For this report, 9 crystals that contain hafnium were studied. Their density, maximum zone-centre phonon frequency without LO shift and Young's modulus, as calculated with PET-MAD-S 1.6 in UPET 0.3.1, are shown in the table.

| crystal | structure | density (g/cm³) | max. phonon at Γ, no LO shift (cm⁻¹) | Young's modulus (GPa) |
|---|---|---|---|---|
| HfW2SnSe8 | C2/m | 7.3 | 250.7 | 55 |
| HfWSi4 | F222 | 9.1 | 416.4 | 275 |
| Hf3MoN4 | Cmmm | 12.7 | 551.2 | 267 |
| Hf3NbC2N2 | Cm | 11.9 | 645.4 | 374 |
| Hf5GeN8 | R-3m | 10.1 | 836.0 | 247 |
| ZrHf2TiN4 | Pmm2 | 10.1 | 573.9 | 335 |
| HfV3N4 | R-3m | 8.5 | 617.8 | 310 |
| ZrHfSi2 | P4/mmm | 7.1 | 378.0 | 118 |
| Hf3As4 | C2/m | 9.2 | 258.1 | 152 |

The highest maximum zone-centre phonon frequency without LO shift is found for Hf5GeN8 and the lowest for HfW2SnSe8, with values of 836.0 cm⁻¹ and 250.7 cm⁻¹. Crystals with a higher maximum zone-centre phonon frequency without LO shift mostly have a higher Young's modulus as well, although this is a tendency and not a strict rule. Hf5GeN8 and ZrHf2TiN4 go against this tendency. Hf5GeN8 has the higher maximum zone-centre phonon frequency without LO shift of the two (836.0 cm⁻¹ against 573.9 cm⁻¹), but its Young's modulus (247 GPa) is lower than that of ZrHf2TiN4 (335 GPa). A mean maximum zone-centre phonon frequency without LO shift of 644.9 cm⁻¹ is found for the 5 crystals that contain nitrogen, while the other crystals have a mean of 325.8 cm⁻¹.